Using GPAW 26.7.0 with PBE, we calculated the band gap, electron affinity and ionisation energy of 9 films with (010) faces. The table summarises these values. We take the crystal structures as relaxed earlier with PBEsol.

| crystal | crystal structure | film | band gap (eV) | electron affinity (eV) | ionisation energy (eV) |
|---|---|---|---|---|---|
| In4SbAsP2(010) | Cm | 10.7 Å | 0.86 | 3.92 | 4.78 |
| CaMgC2N4(010) | C2/m | 3.4 Å | 3.96 | 1.72 | 5.68 |
| ZnGeN2(010) | Pna2_1 | 9.6 Å | 1.68 | 4.29 | 5.98 |
| ZrHfO4(010) | Pc | 15.1 Å | 3.53 | 3.52 | 7.04 |
| AlGaInP3(010) | Cm | 7.9 Å | 1.37 | 4.11 | 5.48 |
| Li2AgCl3(010) | Immm | 10.5 Å | 3.00 | 2.63 | 5.63 |
| Si5Sn(010) | Imm2 | 5.9 Å, H-capped | 1.12 | 3.24 | 4.36 |
| Hf3TiO8(010) | Immm | 10.1 Å | 2.23 | 4.94 | 7.17 |
| CaPbF4(010) | P2_1/m | 7.5 Å | 4.71 | 1.87 | 6.58 |

Crystals with a larger band gap mostly have a higher ionisation energy as well, although this is a tendency rather than a strict rule. Not every pair follows this. Although CaMgC2N4(010) has a larger band gap than Hf3TiO8(010) (3.96 eV against 2.23 eV), its ionisation energy is lower (5.68 eV against 7.17 eV). For the band gap, the two extremes are CaPbF4(010), at 4.71 eV, and In4SbAsP2(010), at 0.86 eV.